The table below lists the mean nearest-neighbour distance, density, density of states near the Fermi level and formation energy of 6 crystals of space group Imm2, all calculated with PBE in the unnamed code.

```
crystal     mean nearest-neighbour distance (Å)  density (g/cm³)  DOS within 0.2 eV of the Fermi level (states/eV per atom)  formation energy (eV/atom)
Ti3MoN2                                  2.0278             5.89                                                       0.70                     −1.0604
Si2SnPbC2                                2.0971             5.98                                                       0.19                      0.2367
ZrNb2Mo2N5                               2.1643             8.23                                                       0.42                     −0.7688
W2MoSi4Ge2                               2.6149             9.36                                                       0.13                     −0.2407
CuAuSn2                                  2.6893             9.56                                                       0.33                     −0.1044
ZrHf2Nb2N5                               2.2306            10.21                                                       0.40                     −1.3974
```

Of all the entries, W2MoSi4Ge2 has the lowest density of states near the Fermi level (0.13 states/eV per atom), while Ti3MoN2 has the highest (0.70 states/eV per atom). There is a general tendency for the density of states near the Fermi level to be lower when the formation energy is higher, but it is a tendency, not a strict rule. For Ti3MoN2 and ZrHf2Nb2N5, the formation energy is −1.0604 eV/atom and −1.3974 eV/atom, and the density of states near the Fermi level is 0.70 states/eV per atom and 0.40 states/eV per atom. Here the crystal with the higher formation energy has the higher density of states near the Fermi level, against the tendency. Averaged over the 3 crystals that contain nitrogen, the density of states near the Fermi level comes to 0.51 states/eV per atom, compared with 0.22 states/eV per atom for the remaining ones. Volumes calculated with PBE are usually slightly too large, and the densities slightly too low.